## Densities of states near the Fermi level of selected crystals that contain copper

Calculated values of densities of states near the Fermi level are tabulated for 18 crystals that contain copper. The method is LDA and the program Quantum ESPRESSO. The crystal structures had previously been relaxed with r2SCAN. Unlike the other columns, the mean atomic mass comes directly from the formula.

| crystal | DOS within 0.2 eV of the Fermi level (states/eV per atom) | mean atomic mass (u) |
|---|---|---|
| Co2CuPdO4 (P2/m) | 0.282 | 44 |
| Al6CuPt (P-6m2) | 0.447 | 53 |
| Al6Cu2Ir (P2/m) | 0.333 | 53 |
| TaAl5CuMo (P4/mmm) | 0.429 | 59 |
| CaCuAs (I4_1md) | 0.302 | 60 |
| Al4CuIr (I422) | 0.376 | 61 |
| Al4CuRh5 (P4/mmm) | 0.304 | 69 |
| Cu2TeS (I-42d) | 0.678 | 72 |
| Cu2TeS (P3m1) | 0.724 | 72 |
| Zn2GaCuSe4 (R3m) | 0.225 | 72 |
| LaCu5 (P6/mmm) | 0.681 | 76 |
| SrCu2Sb2 (P-3m1) | 0.504 | 92 |
| TiTaCu2Ag (I4mm) | 0.997 | 93 |
| Cu3Ag3Sn2 (R3m) | 0.227 | 94 |
| Cu2AuSn (P4/mmm) | 0.306 | 111 |
| Al4CuIr5 (P4/mmm) | 0.275 | 113 |
| CuAu3Sn4 (P2/m) | 0.342 | 141 |
| CuPt4Ir (I422) | 1.222 | 173 |

The density of states near the Fermi level does not follow the mean atomic mass in any evident way in these data.